Table of density of states near the Fermi level and distance to the site's neighbours for point defects in crystals that contain sulfur

The table lists the density of states near the Fermi level and distance to the site's neighbours of 11 point defects in crystals that contain sulfur, calculated with PBE in VASP 6.6.1.

```json
[
  {"crystal": "Cd2SeS", "crystal structure": "R-3m", "defect": "14.3% Br", "DOS within 0.4 eV of the Fermi level (states/eV per atom)": 0.076, "mean distance to neighbours (Å)": 3.00},
  {"crystal": "ZrSnSe2S2", "crystal structure": "–", "defect": "12.5% Cl, sheet", "DOS within 0.4 eV of the Fermi level (states/eV per atom)": 0.126, "mean distance to neighbours (Å)": 2.84},
  {"crystal": "Li2Mg3As2S", "crystal structure": "P4/mmm", "defect": "P-doped, cell of 32 atoms", "DOS within 0.4 eV of the Fermi level (states/eV per atom)": 0.219, "mean distance to neighbours (Å)": 2.57},
  {"crystal": "HfTeS", "crystal structure": "–", "defect": "14.3% Bi, sheet", "DOS within 0.4 eV of the Fermi level (states/eV per atom)": 0.307, "mean distance to neighbours (Å)": 3.06},
  {"crystal": "WSn3S8", "crystal structure": "R-3m", "defect": "8.33% In", "DOS within 0.4 eV of the Fermi level (states/eV per atom)": 0.345, "mean distance to neighbours (Å)": 2.68},
  {"crystal": "NbMoS4", "crystal structure": "–", "defect": "25% Bi, sheet", "DOS within 0.4 eV of the Fermi level (states/eV per atom)": 0.358, "mean distance to neighbours (Å)": 2.70},
  {"crystal": "Hf2S", "crystal structure": "P6_3/mmc", "defect": "N-doped, cell of 24 atoms", "DOS within 0.4 eV of the Fermi level (states/eV per atom)": 0.402, "mean distance to neighbours (Å)": 2.44},
  {"crystal": "NiSbS", "crystal structure": "P2_13", "defect": "Cu-doped, cell of 24 atoms", "DOS within 0.4 eV of the Fermi level (states/eV per atom)": 0.419, "mean distance to neighbours (Å)": 2.55},
  {"crystal": "TaS2", "crystal structure": "–", "defect": "Br-doped, sheet, cell of 36 atoms", "DOS within 0.4 eV of the Fermi level (states/eV per atom)": 0.535, "mean distance to neighbours (Å)": 2.76},
  {"crystal": "PdS2", "crystal structure": "Pa-3", "defect": "Te-doped, cell of 24 atoms", "DOS within 0.4 eV of the Fermi level (states/eV per atom)": 0.581, "mean distance to neighbours (Å)": 2.41},
  {"crystal": "Ti4TeS3", "crystal structure": "P-6m2", "defect": "25% W", "DOS within 0.4 eV of the Fermi level (states/eV per atom)": 0.805, "mean distance to neighbours (Å)": 2.46}
]
```

On the whole, the distance to the site's neighbours is smaller where the density of states near the Fermi level is higher. Br-doped TaS2 goes against this tendency. Its density of states near the Fermi level is higher than that of P-doped Li2Mg3As2S (0.535 states/eV per atom against 0.219 states/eV per atom), yet its distance to the site's neighbours, 2.76 Å, is larger than the 2.57 Å of P-doped Li2Mg3As2S. Ti4TeS3 with 25% W has the highest density of states near the Fermi level in the table, 0.805 states/eV per atom, and Cd2SeS with 14.3% Br the lowest, 0.076 states/eV per atom.